### Computed values of density of states near the Fermi level and work function for films with (100) faces

The table below lists the density of states near the Fermi level and work function of 10 films with (100) faces, as I calculated them with PBEsol in CP2K. Before the calculations, the crystal structures had been relaxed with r2SCAN.

| crystal | crystal structure | film | DOS within 0.2 eV of the Fermi level (states/eV per atom) | work function (eV) |
|---|---|---|---|---|
| Nb2CN(100) | Imm2 | 8.9 Å | 0.6 | 4.0 |
| CoPtSiGe(100) | Pmn2_1 | 5.2 Å | 0.6 | 4.8 |
| LaMg2Zn2(100) | I4/mmm | 8.6 Å | 0.8 | 3.3 |
| LuCoCuP2(100) | I-4m2 | 3.8 Å | 0.3 | 4.6 |
| La2Sb(100) | I4/mmm | 4.6 Å | 1.7 | 2.7 |
| Zr2Sb(100) | I4/mmm | 4.1 Å | 1.2 | 3.7 |
| Hf2Al3(100) | Fdd2 | 9.5 Å | 0.7 | 4.1 |
| Y2Ni2Ge(100) | Immm | 8.2 Å | 0.7 | 3.6 |
| BaPt4Si4(100) | I4/m | 12.7 Å | 0.4 | 4.4 |
| Nb2Ni(100) | I4/mcm | 6.2 Å | 1.5 | 3.7 |

I find that a larger work function usually goes with a lower density of states near the Fermi level here. One deviation concerns Nb2Ni(100) and LaMg2Zn2(100): with 3.7 eV against 3.3 eV, Nb2Ni(100) has the larger work function, yet its density of states near the Fermi level, 1.5 states/eV per atom, is higher than the 0.8 states/eV per atom of LaMg2Zn2(100). In this table the largest work function belongs to CoPtSiGe(100), with 4.8 eV, and the smallest work function to La2Sb(100), with 2.7 eV.